Gathered in the table are 11 crystals with the Heusler structure that contain ruthenium, together with their Poisson's ratio, lattice parameter a and Debye temperature as calculated with CP2K 2026.2 using PBE.

| crystal | Poisson's ratio | a (Å) | elastic Debye temperature (K) |
|---|---|---|---|
| TiTaRu2 | 0.3528 | 6.260 | 345.57 |
| NbRuMo2 | 0.3333 | 6.325 | 399.87 |
| FeRu2Sn | 0.3093 | 6.268 | 386.87 |
| Al2CoRu | 0.2525 | 5.875 | 567.81 |
| AlRu2Mo | 0.3449 | 6.113 | 413.47 |
| TaAlRu2 | 0.2630 | 6.173 | 464.89 |
| TiNbRu2 | 0.3658 | 6.275 | 360.96 |
| LiIn2Ru | 0.3181 | 6.555 | 282.58 |
| Al2RhRu | 0.2513 | 6.004 | 538.83 |
| NbAlRu2 | 0.2782 | 6.183 | 494.75 |
| Hf2NiRu | 0.3660 | 6.433 | 259.04 |

Of the crystals in the table, Hf2NiRu has the highest Poisson's ratio, at 0.3660, while Al2RhRu has the lowest, at 0.2513. Taken together, the entries show the Debye temperature falling as the Poisson's ratio grows in most cases, so that a higher Poisson's ratio mostly goes with a lower Debye temperature. One departure from the trend concerns AlRu2Mo and FeRu2Sn. Although the Poisson's ratio of AlRu2Mo is higher, at 0.3449 compared with 0.3093, its Debye temperature is higher, 413.47 K against 386.87 K. A mean Poisson's ratio of 0.2780 is found for the 5 crystals that contain aluminium, whereas the others reach an average of 0.3409.